Crystals that contain titanium compared by volume per atom and density of states near the Fermi level

Below are the volume per atom and density of states near the Fermi level of 16 crystals that contain titanium. All values come from revTPSS calculations run in VASP.

```
crystal,structure,volume per atom (Å³),DOS within 0.2 eV of the Fermi level (states/eV per atom)
Ti3Ga,Cu3Au type,15.608,0.925
HfTiPC,P3m1,13.787,0.580
ZrTi2VSi4,Pmmm,14.611,0.565
Ti2N,I4_1/amd,12.523,0.454
Ti2Rh,I4/mcm,16.048,1.742
ZrTiCN,P4/mmm,11.321,0.321
TiCo,CsCl type,12.869,0.733
Ti3Al5,P4/mmm,15.634,0.645
Ti2WSi2,P4/mbm,14.401,0.395
TiRu5W4,P4/mmm,14.411,0.839
TiC,P6_3mc,11.744,0.122
TiRh,P4/mmm,14.504,1.189
TiTaSiC,R3m,13.338,0.564
Ti3TaW4,Cmmm,15.947,1.127
TiRu,CsCl type,14.306,0.245
Ti2TaSi2,P4/mbm,14.948,0.426
```

- The largest volume per atom in the table belongs to Ti2Rh (16.048 Å³), and the smallest to ZrTiCN (11.321 Å³).
- Crystals with a higher density of states near the Fermi level tend to have a larger volume per atom as well, though not in every case.
- One exception is TiCo compared with Ti2TaSi2: TiCo has the higher density of states near the Fermi level of the two (0.733 states/eV per atom against 0.426 states/eV per atom), yet its volume per atom is smaller (12.869 Å³ against 14.948 Å³).
- The mean volume per atom is 12.547 Å³ for the group of 4 crystals that contain carbon, against 14.651 Å³ outside that group.

Keep in mind that these calculations say nothing about whether each crystal can actually be made. Some are known only on paper.